## Calculated minimum direct gap, electron affinity and ionisation energy of films with (110) faces

Below are 7 films with (110) faces with their minimum direct gap, electron affinity and ionisation energy, as calculated in the unnamed code with r2SCAN.

```
crystal,crystal structure,film,minimum direct gap (eV),electron affinity (eV),ionisation energy (eV)
MgSiP2(110),I-42d,4.1 Å,1.8,4.17,5.853
KNaSe(110),half-Heusler,5.2 Å,2.5,1.32,3.749
CuI(110),zinc blende,14.8 Å,1.9,2.88,4.811
SiGe(110),zinc blende,"7.9 Å, H-capped",1.5,3.22,4.702
BiAsSe(110),Pnma,7.0 Å,0.5,4.31,4.821
InAs(110),zinc blende,8.7 Å,1.2,3.99,5.147
Ge(110),diamond,"10.2 Å, H-capped",1.3,3.43,4.454
```

KNaSe(110) comes out with the largest minimum direct gap, at 2.5 eV, while BiAsSe(110) has the smallest minimum direct gap, at 0.5 eV. There is a rough trend that the minimum direct gap is smaller where the electron affinity is larger. MgSiP2(110) and Ge(110) do not follow this. The electron affinity of MgSiP2(110) is larger (4.17 eV versus 3.43 eV), but its minimum direct gap of 1.8 eV is larger than the 1.3 eV of Ge(110).